For 16 point defects in crystals that contain scandium, the maximum shift of a host atom and defect formation energy were calculated in VASP with r2SCAN. The results are tabulated here.

| crystal | crystal structure | defect | max. shift of a host atom (Å) | defect formation energy (eV) |
|---|---|---|---|---|
| YScN2 | P4/mmm | N interstitial, cell of 33 atoms | 0.622 | 2.0 |
| Sc4S3O3 | R32 | Sc interstitial, cell of 31 atoms | 0.562 | −0.1 |
| ScN | zinc blende | Sc vacancy, cell of 31 atoms | 0.326 | 6.1 |
| ScNiSb | half-Heusler | Sc-on-Ni antisite, cell of 24 atoms | 0.273 | 4.6 |
| ScAlN2 | R3m | Al interstitial, cell of 29 atoms | 0.264 | 3.2 |
| ScZrAgSe4 | Imma | Sc vacancy, cell of 27 atoms | 0.153 | 7.2 |
| Ba2ScTaO6 | P4/mmm | Ba vacancy, cell of 29 atoms | 0.145 | 9.1 |
| Sc3InN4 | Pm-3m | Sc vacancy, cell of 31 atoms | 0.139 | 9.6 |
| Sc3AlN4 | C2/m | N vacancy (next to 2 Al and 4 Sc), cell of 47 atoms | 0.134 | 3.8 |
| ScAl3 | Cu3Au type | N interstitial, cell of 33 atoms | 0.129 | −0.7 |
| Y3ScO6 | R3 | O vacancy (site 1 of 2), cell of 29 atoms | 0.100 | 7.2 |
| ScInN2 | Pmc2_1 | In-on-Sc antisite, cell of 32 atoms | 0.091 | 3.7 |
| ScCd3 | P6_3/mmc | Cd-on-Sc antisite, cell of 24 atoms | 0.089 | 0.4 |
| Sc3C2F | P-3m1 | Sc vacancy (6-fold site), cell of 23 atoms | 0.084 | 8.9 |
| ScGaN2 | R-3m | Ga-on-Sc antisite, cell of 28 atoms | 0.064 | 3.9 |
| ScTi2Pt9 | P4/mmm | H interstitial, cell of 25 atoms | 0.061 | 0.8 |

For the Sc vacancy in Sc3InN4 the defect formation energy is 9.6 eV, the highest defect formation energy listed. For the N interstitial in ScAl3 it is −0.7 eV, the lowest defect formation energy listed. Sorting by the defect formation energy gives no recognizable order in the maximum shift of a host atom. Conventions: neutral defects, energies relative to the pure elements for exchanged atoms.